Chromium-doped crystals: calculated distance to the site's neighbours and maximum gap near the Fermi level

Calculated values of the distance to the site's neighbours and maximum gap near the Fermi level are reported for 17 chromium-doped crystals. The unnamed code was used throughout, with PBEsol as the method.

```
crystal    crystal structure                             defect  mean distance to neighbours (Å)  max. gap near the Fermi level (eV)
Si                   diamond         Cr-doped, cell of 54 atoms                             2.37                               0.203
ZnSnP2                 I-42d         Cr-doped, cell of 32 atoms                             2.28                               0.324
Bi2SeO2               I4/mmm         Cr-doped, cell of 25 atoms                             1.91                               0.355
BiFeO3                   R3c         Cr-doped, cell of 30 atoms                             1.96                               0.464
CdS              zinc blende         Cr-doped, cell of 32 atoms                             2.35                               0.584
ZnS                   P6_3mc         Cr-doped, cell of 36 atoms                             2.34                               0.650
TiNiO3                   R-3         Cr-doped, cell of 40 atoms                             1.98                               0.662
SiC                   P6_3mc         Cr-doped, cell of 48 atoms                             1.94                               0.678
Ta2NiO6             P4_2/mnm         Cr-doped, cell of 36 atoms                             2.00                               0.685
ZnTe                wurtzite         Cr-doped, cell of 36 atoms                             2.65                               0.713
PbTiO3                  P4mm         Cr-doped, cell of 40 atoms                             1.89                               0.724
MnH4Cl2O2               C2/m         Cr-doped, cell of 36 atoms                             2.00                               0.812
Ta2O5                   Cmmm         Cr-doped, cell of 28 atoms                             1.88                               0.859
WMoTe4                     –  Cr-doped, sheet, cell of 36 atoms                             2.62                               0.927
HfO2                P4_2/nmc         Cr-doped, cell of 24 atoms                             1.83                               1.644
MgO                rock salt         Cr-doped, cell of 54 atoms                             2.15                               2.359
Al2O3                   R-3c         Cr-doped, cell of 40 atoms                             1.97                               2.632
```

When the maximum gap near the Fermi level is compared with the distance to the site's neighbours, no clear pattern emerges.